## Density and volume per atom for a set of crystals of space group Aea2 that contain gold

The density and volume per atom shown below were computed for 7 crystals of space group Aea2 that contain gold using PBEsol in VASP 6.6.1. The mean atomic mass is not a result of the calculations but follows directly from the chemical formula.

```
crystal   mean atomic mass (u)  density (g/cm³)  volume per atom (Å³)
AuSn2Sb2                 135.6              8.9                25.378
In2AuSn2                 132.8              9.0                24.404
Ag2AuSb2                 131.2              9.9                22.026
Ag2AuSn2                 130.0             10.1                21.314
In2Ag2Au                 128.5             10.4                20.578
Ag2AuPd2                 125.1             11.8                17.544
Ga2Ag2Au                 110.4             10.4                17.683
```

- The largest volume per atom in the table belongs to AuSn2Sb2 (25.378 Å³), and the smallest to Ag2AuPd2 (17.544 Å³).
- Crystals with a larger volume per atom tend to have a lower density.
- The density of a crystal is the mean atomic mass divided by the volume per atom. With the mass in u and the volume in Å³, multiplying by 1.6605 gives the density in g/cm³.
- If we separate the 3 crystals that contain tin from the rest, their mean volume per atom is 23.699 Å³, against 19.458 Å³ for the others.